Each row holds one of 20 crystals that contain tellurium. The columns give minimum optical phonon frequency and volume per atom. The values come from calculations with Stillinger-Weber in LAMMPS 22 Jul 2025.

| crystal | structure | min. optical phonon at Γ (cm⁻¹) | volume per atom (Å³) |
|---|---|---|---|
| Zn2HgTe3 | P6_3mc | 20.90 | 30.0 |
| Hg5Te3Se2 | R3m | 22.41 | 31.4 |
| Zn2CdTe3 | P6_3mc | 24.49 | 30.1 |
| Zn7HgTe2S6 | P3m1 | 26.73 | 22.8 |
| Hg2TeS | P6_3mc | 27.86 | 29.0 |
| Hg5Te4Se | Imm2 | 32.28 | 32.5 |
| ZnHg4Te5 | Imm2 | 32.70 | 32.6 |
| Cd3HgTe3Se | R3m | 33.07 | 32.3 |
| Zn4CdTe4Se | R3m | 34.49 | 28.2 |
| Zn6Te2SeS3 | P3m1 | 37.22 | 23.3 |
| Zn4HgTe5 | Imm2 | 40.29 | 29.4 |
| Hg2TeSe | P3m1 | 41.24 | 30.8 |
| Hg3Te2S | I-4m2 | 46.04 | 30.6 |
| ZnCd3TeSe3 | P3m1 | 46.45 | 27.9 |
| ZnHg2Te3 | Imm2 | 46.67 | 31.8 |
| Zn3Cd2TeSe4 | Imm2 | 49.53 | 25.7 |
| Zn2CdTe3 | Cm | 54.22 | 30.1 |
| Zn2HgTe2Se | I-4m2 | 58.97 | 28.0 |
| Cd2TeSe | P3m1 | 62.63 | 30.7 |
| Hg2TeS | P-4m2 | 63.89 | 29.1 |

In this table the volume per atom and the minimum optical phonon frequency show no clear relation. For Zn2HgTe3 the volume per atom is 30.0 Å³, close to the 30.1 Å³ of Zn2CdTe3 (Cm). The minimum optical phonon frequency of Zn2HgTe3, 20.90 cm⁻¹, differs clearly from the 54.22 cm⁻¹ of Zn2CdTe3 (Cm). Not every crystal listed here is known to be makeable. Some exist only as calculated structures.